Band gap and maximum atomic spin moment across crystals that contain sulfur

The table below collects the band gap and maximum atomic spin moment for 8 crystals that contain sulfur, computed with r2SCAN+rVV10 in the unnamed code. These calculations start from structures relaxed earlier with another method, namely PBEsol. As for the mean atomic mass, that's read straight off the formula rather than computed.

| crystal | band gap (eV) | max. spin moment of an atom (μB) | mean atomic mass (u) |
|---|---|---|---|
| MnHg2S3 (I-4m2) | 0.520 | 4.03 | 92.0 |
| Ba2CrHgS4 (P4/mmm) | 0.697 | 3.10 | 81.9 |
| MnCd2S3 (I-4m2) | 1.652 | 4.05 | 62.7 |
| Ti2MnSe2S2 (C2/m) | 0.000 | 3.78 | 53.2 |
| MnZn2S3 (I-4m2) | 2.651 | 3.99 | 47.0 |
| TiCr2S4 (C2/m) | 0.000 | 2.68 | 40.0 |
| CaFeSO (P6_3mc) | 0.000 | 3.09 | 36.0 |
| Mg2MnS3 (I-4m2) | 2.865 | 4.04 | 33.3 |

Broadly, crystals with a larger band gap also have a larger maximum atomic spin moment, though not every pair follows this. Not every pair fits. With 0.697 eV, Ba2CrHgS4 has a larger band gap than MnHg2S3 (0.520 eV), and still its maximum atomic spin moment of 3.10 μB is smaller than that of MnHg2S3, 4.03 μB.